## Computed minimum optical phonon frequency and density of states near the Fermi level of crystals that contain tantalum

The minimum optical phonon frequency and density of states near the Fermi level in the following table are calculated values. They were obtained with PBE+D3(BJ) in GPAW 26.7.0 for 9 crystals that contain tantalum.

```
crystal            min. optical phonon at Γ (cm⁻¹)  DOS within 0.2 eV of the Fermi level (states/eV per atom)
TaS2 (R-3m)                                  228.2                                                      0.474
TaS2 (CdI2 type)                             227.8                                                      0.465
TaSe2 (CdI2 type)                            156.7                                                      0.484
TaSe2 (R-3m)                                 154.0                                                      0.522
TaTe2 (R-3m)                                 110.4                                                      0.637
TaSnSe4 (P-3m1)                               26.6                                                      0.340
TaWS4 (P-6m2)                                 25.1                                                      0.387
TaMoSe4 (P-6m2)                               24.6                                                      0.440
TaSnSe4 (P-6m2)                               24.3                                                      0.517
```

The highest minimum optical phonon frequency in the table belongs to TaS2 (R-3m) and the lowest minimum optical phonon frequency to TaSnSe4 (P-6m2). If you sort the crystals by density of states near the Fermi level, the minimum optical phonon frequency column shows no clear pattern.